Calculated maximum shift of a host atom and outward shift of the neighbours for germanium vacancies

The table lists the maximum shift of a host atom and outward shift of the neighbours of 9 germanium vacancies, all calculated with r2SCAN in VASP 6.6.1.

```
crystal     crystal structure                                      defect  max. shift of a host atom (Å)  mean outward shift of neighbours (Å)
Si4Ge2SnC3               P3m1  Ge vacancy (3-fold site), cell of 29 atoms                          0.464                                  -0.4
SiGe2                    P3m1  Ge vacancy (site 8 of 8), cell of 35 atoms                          0.395                                  -0.4
HfSi3Ge2N8                 C2                Ge vacancy, cell of 27 atoms                          1.188                                  -0.3
SiGe4                    C2/m  Ge vacancy (site 4 of 4), cell of 29 atoms                          0.321                                  -0.3
Si7Ge3Sn2                P3m1  Ge vacancy (site 2 of 3), cell of 35 atoms                          0.373                                  -0.2
Si5Ge7                   P3m1  Ge vacancy (site 2 of 7), cell of 47 atoms                          0.277                                  -0.1
Si3Ge5                     Cm  Ge vacancy (site 2 of 5), cell of 31 atoms                          0.322                                  -0.1
Ge5SnN8                    Pm  Ge vacancy (site 4 of 5), cell of 27 atoms                          0.391                                   0.1
Ge3C                   P6_3mc  Ge vacancy (next to 1 C), cell of 31 atoms                          0.478                                   0.1
```

For these crystals, there is no evident connection between the maximum shift of a host atom and the outward shift of the neighbours. The comparison of the Ge vacancy in SiGe2 with the Ge vacancy in Ge5SnN8 shows that a similar maximum shift of a host atom (0.395 Å and 0.391 Å) does not imply a similar outward shift of the neighbours (-0.4 Å and 0.1 Å).